Results for crystals that contain indium: formation energy, maximum zone-centre phonon frequency without LO shift and mean nearest-neighbour distance

Here we have 12 crystals that contain indium. Their formation energy, maximum zone-centre phonon frequency without LO shift and mean nearest-neighbour distance were computed with PET-OMat-S, using UPET. The mean atomic mass in the table is not a calculated result: it follows directly from the chemical formula.

| crystal | formation energy (eV/atom) | max. phonon at Γ, no LO shift (cm⁻¹) | mean atomic mass (u) | mean nearest-neighbour distance (Å) |
|---|---|---|---|---|
| InTlBrCl (P4mm) | -0.94 | 125.6 | 109 | 3.27 |
| In2Pd9Sn (P-3m1) | -0.47 | 188.1 | 109 | 2.85 |
| AlGa3In2N6 (Pm) | -0.41 | 715.9 | 46 | 1.98 |
| InPdSn (Amm2) | -0.33 | 137.0 | 113 | 2.88 |
| Ga4InSb4P (R3m) | -0.11 | 297.1 | 91 | 2.65 |
| GaIn5Sb6 (Pm) | -0.11 | 184.9 | 115 | 2.81 |
| InAu10Bi (C2) | -0.04 | 133.9 | 191 | 2.90 |
| In3TlBi2Sb2 (Cm) | 0.01 | 154.5 | 151 | 2.91 |
| SrInH3 (cubic perovskite) | 0.06 | 293.7 | 41 | 2.30 |
| AlIn5P6 (Immm) | 0.20 | 406.8 | 66 | 2.66 |
| Al2InBi3 (P6/mmm) | 0.22 | 158.5 | 133 | 3.07 |
| Cr3In2Fe3 (P-6m2) | 0.30 | 257.7 | 69 | 2.47 |

Looking at the formation energy, Cr3In2Fe3 sits at the top with 0.30 eV/atom, while InTlBrCl is at the bottom with -0.94 eV/atom. The maximum zone-centre phonon frequency without LO shift and the formation energy appear to vary independently across this table.

Whether all of these crystals can be made is not something these calculations show. A few of them exist only on paper.